### The calculated c-axis lattice thermal conductivity at 300 K and mean nearest-neighbour distance of a set of crystals that contain gallium

The table below lists the c-axis lattice thermal conductivity at 300 K and mean nearest-neighbour distance of 10 crystals that contain gallium, all calculated with PET-OMAD-S in UPET.

| crystal | c-axis lattice thermal conductivity at 300 K (W/(m K)) | mean nearest-neighbour distance (Å) |
|---|---|---|
| GaInB2N4 (I-4) | 26.8 | 1.7125 |
| Ga3AlN4 (I-42m) | 99.5 | 1.9139 |
| Ga2O3 (R-3c) | 15.8 | 1.9315 |
| Zn2GaCuS4 (I-42m) | 18.2 | 2.2870 |
| Al2Ga4As3P3 (P3m1) | 19.8 | 2.3900 |
| AlGa2SbP2 (I-4m2) | 11.8 | 2.4245 |
| Ga3Ru (P4_2/mnm) | 4.0 | 2.4409 |
| AlGaSbAs (P3m1) | 10.0 | 2.5082 |
| Ga2In5As7 (R3m) | 10.2 | 2.5632 |
| Ga3In2Sb5 (R3m) | 6.3 | 2.6911 |

Where the c-axis lattice thermal conductivity at 300 K is higher, the mean nearest-neighbour distance is usually smaller. The trend is not without exceptions. The c-axis lattice thermal conductivity at 300 K of Al2Ga4As3P3 is higher than that of Ga2O3, 19.8 W/(m K) compared with 15.8 W/(m K), but the mean nearest-neighbour distance of Al2Ga4As3P3 is larger: 2.3900 Å against 1.9315 Å. Another pair that goes against the trend is Ga2In5As7 and Ga3Ru. Although Ga2In5As7 has a higher c-axis lattice thermal conductivity at 300 K (10.2 W/(m K), against 4.0 W/(m K) for Ga3Ru), its mean nearest-neighbour distance is larger: 2.5632 Å as opposed to 2.4409 Å.